Computed mean nearest-neighbour distance, formation energy and Young's modulus for crystals that contain selenium

We calculated the mean nearest-neighbour distance, formation energy and Young's modulus of 11 crystals that contain selenium with PBEsol, running the calculations in VASP. The table gathers the results.

| crystal | mean nearest-neighbour distance (Å) | formation energy (eV/atom) | Young's modulus (GPa) |
|---|---|---|---|
| MgScSe2I (P2/m) | 2.6593 | -1.129 | 34.0 |
| Mg3CdSe2S2 (Cmm2) | 2.4946 | -1.126 | 44.6 |
| PdSe2 (Pa-3) | 2.4920 | -0.300 | 67.8 |
| MgSe2O5 (C2/c) | 1.7572 | -1.406 | 76.4 |
| MgCd3Te2Se2 (P3m1) | 2.6895 | -0.563 | 36.0 |
| VCu3Se3S (R3m) | 2.2748 | -0.509 | 61.8 |
| SnPb4Se5 (I4/mmm) | 3.0147 | -0.522 | 76.3 |
| CaY2Se4 (P2/m) | 2.8340 | -1.928 | 72.8 |
| Zn3CdSe4 (Cm) | 2.4662 | -0.620 | 61.9 |
| Pb4TeSe3 (Pm-3m) | 3.0997 | -0.466 | 71.6 |
| Cd5Te4Se (R3m) | 2.7570 | -0.403 | 38.1 |

- Of all the crystals listed, MgSe2O5 has the highest Young's modulus and MgScSe2I the lowest Young's modulus, with 76.4 GPa and 34.0 GPa.
- If you look for a link between formation energy and Young's modulus here, you will not find a clear one.
- Averaged over the 4 crystals that contain cadmium, the Young's modulus is 45.1 GPa, compared with 65.8 GPa for the remaining crystals.